In the table below, 8 helium interstitials are listed together with their gap between filled and empty levels and maximum shift of a host atom, which were calculated with PBEsol using VASP.

| crystal | crystal structure | defect | gap between filled and empty levels (eV) | max. shift of a host atom (Å) |
|---|---|---|---|---|
| TiO2 | Pbcn | He interstitial, cell of 25 atoms | 2.56 | 0.091 |
| MgTe | Imm2 | He interstitial, +0.5% biaxial strain in the (110) plane, cell of 33 atoms | 2.32 | 0.034 |
| MgZnO2 | P3m1 | He interstitial, cell of 37 atoms | 1.82 | 0.027 |
| SiC | zinc blende | He interstitial, cell of 55 atoms | 1.41 | 0.053 |
| B | R-3m | He interstitial, cell of 49 atoms | 1.29 | 0.048 |
| Sc3Al2N5 | C2/m | He interstitial, cell of 31 atoms | 0.70 | 0.115 |
| Ba2ZrTe2S2 | I4/mmm | He interstitial, cell of 36 atoms | 0.00 | 0.119 |
| Ga5As3N2 | Imm2 | He interstitial, cell of 31 atoms | 0.00 | 0.149 |

As a rule, the crystals with the larger maximum shift of a host atom are those with the smaller gap between filled and empty levels. This does not hold for the He interstitial in TiO2 and the He interstitial in MgZnO2. The maximum shift of a host atom of the He interstitial in TiO2 is larger (0.091 Å against 0.027 Å), but its gap between filled and empty levels is larger (2.56 eV against 1.82 eV). Of the crystals listed, the He interstitial in Ga5As3N2 has the largest maximum shift of a host atom, at 0.149 Å, and the He interstitial in MgZnO2 the smallest, at 0.027 Å.